For 10 crystals that contain aluminium, density and mean nearest-neighbour distance were calculated with PBE using Quantum ESPRESSO. The results are given below. Unlike the other quantities, the mean atomic mass requires no calculation of the crystal. It is fixed by the formula.

```
crystal            density (g/cm³)  mean nearest-neighbour distance (Å)  mean atomic mass (u)
Ta2Al (P4_2/mnm)            12.547                               2.6649                   130
MnAlAu2 (Heusler)           12.133                               2.7655                   119
LaAlGaAu3 (P2/m)            11.231                               2.8005                   138
AlPb (P4/mmm)                7.682                               3.2422                   117
LuAlGa2O6 (Cm)               6.222                               1.8709                    44
AlIn3N4 (Pm)                 6.119                               2.0375                    53
AlGaInN3 (Cm)                5.537                               1.9621                    42
Zr2TiAl (R-3m)               5.364                               2.9424                    64
Al3In2BN6 (P3m1)             4.839                               1.8735                    34
Ti6AlSiC4 (P-6m2)            4.352                               2.2203                    33
```

Of all entries, Ta2Al has the highest density, 12.547 g/cm³, and Ti6AlSiC4 the lowest, 4.352 g/cm³. On the whole, density follows mean atomic mass. Entries with a higher mean atomic mass mostly show a higher density. Zr2TiAl and LuAlGa2O6 deviate from this tendency. Zr2TiAl has the higher mean atomic mass of the two (64 u against 44 u), yet its density is lower than that of LuAlGa2O6 (5.364 g/cm³ against 6.222 g/cm³). The volume per atom is 19.9 Å³ for Zr2TiAl and 11.7 Å³ for LuAlGa2O6. This difference accounts for the lower density of Zr2TiAl, despite its heavier atoms, because density equals mean atomic mass over volume per atom. The 3 crystals that contain indium have a mean density of 5.498 g/cm³. The others have a mean of 8.504 g/cm³. MnAlAu2 and AlPb have nearly the same mean atomic mass (119 u and 117 u) but clearly different densities (12.133 g/cm³ and 7.682 g/cm³).